Crystals of space group Ima2: minimum direct gap and density

Here we collect the minimum direct gap and density of 6 crystals of space group Ima2. The values come from calculations with PBEsol, run in Quantum ESPRESSO. The column for mean atomic mass does not come from the calculations. It is taken from the formula.

\begin{tabular}{lrrr}
\hline
crystal & mean atomic mass (u) & minimum direct gap (eV) & density (g/cm³) \\
\hline
CO2 & 15 & 7.2 & 2.642 \\
SiO2 & 20 & 6.0 & 1.840 \\
CsHClF & 47 & 5.2 & 3.242 \\
GaBSO2 & 29 & 2.2 & 3.599 \\
MgZnO2 & 30 & 1.8 & 4.273 \\
Se2C & 57 & 1.4 & 4.014 \\
\hline
\end{tabular}

The density is highest for MgZnO2, at 4.273 g/cm³. It is lowest for SiO2, at 1.840 g/cm³. There is an inverse trend between the minimum direct gap and the density. Crystals with a larger minimum direct gap mostly show a lower density. An exception is CO2. Its minimum direct gap of 7.2 eV is larger than the 6.0 eV of SiO2. Its density of 2.642 g/cm³ is higher than the 1.840 g/cm³ of SiO2.